Calculated density and volume per atom of crystals of two elements

Here we collect the density and volume per atom of 14 crystals of two elements. The values come from calculations with PET-MAD-S 1.6, run in UPET.

| crystal | density (g/cm³) | volume per atom (Å³) |
|---|---|---|
| TiO2 (P4_2/mnm) | 4.251 | 10.399 |
| Si3C2 (Imm2) | 2.918 | 12.325 |
| Cu3Ir (Cmmm) | 12.528 | 12.687 |
| CuPt (P4/nmm) | 15.873 | 13.528 |
| Zr3N4 (Fd-3m) | 5.771 | 13.554 |
| TaSi2 (I4/mmm) | 9.174 | 14.307 |
| AuPt2 (I4/mmm) | 20.170 | 16.112 |
| Al2Ru (P4/mmm) | 5.157 | 16.642 |
| HfS (rock salt) | 10.352 | 16.886 |
| MgAg3 (Cu3Au type) | 8.204 | 17.604 |
| Hf3Ge2 (P4/mbm) | 12.113 | 18.665 |
| TiS2 (rutile) | 3.186 | 19.458 |
| IrSn4 (Ccce) | 9.546 | 23.208 |
| Ge5Sn (C2/m) | 5.347 | 24.940 |

The volume per atom is largest for Ge5Sn, at 24.940 Å³. It is smallest for TiO2, at 10.399 Å³. In this set, the density does not follow the volume per atom in any clear way. To get the density, divide the mean atomic mass by the volume per atom. If the mass is in u and the volume in Å³, multiply by 1.6605 to obtain g/cm³. CuPt and Zr3N4 have nearly the same volume per atom, 13.528 Å³ and 13.554 Å³. Their density differs clearly: 15.873 g/cm³ against 5.771 g/cm³.